Effective electron mass, effective hole mass and band gap for a set of crystals that contain oxygen

In this exercise we examine 7 crystals that contain oxygen. The table reports their effective electron mass, effective hole mass and band gap, each calculated with r2SCAN+D3(BJ)-ATM as implemented in the unnamed plane-wave code.

```
crystal,structure,electron mass (mₑ),hole mass (mₑ),band gap (eV)
HfSnO4,Pmma,0.8,4.01,3.571
TaNbAl2O8,Cm,1.5,2.84,4.152
CdSn2O3,C2/m,0.5,1.27,1.450
Zr2SO3,Pmn2_1,0.5,1.25,1.442
BaZrAl2O6,R32,1.6,1.07,3.544
ZnSn3O4,P-1,0.5,0.96,1.196
WMoO4,P-6m2,0.6,0.53,0.505
```

Of the crystals in the table, TaNbAl2O8 has the largest band gap, at 4.152 eV, and WMoO4 the smallest, at 0.505 eV. In most cases, the crystals whose effective hole mass is larger are also those whose band gap is larger. One exception is HfSnO4. Its effective hole mass of 4.01 mₑ exceeds the 2.84 mₑ of TaNbAl2O8, while its band gap, at 3.571 eV, is smaller than that of TaNbAl2O8, at 4.152 eV.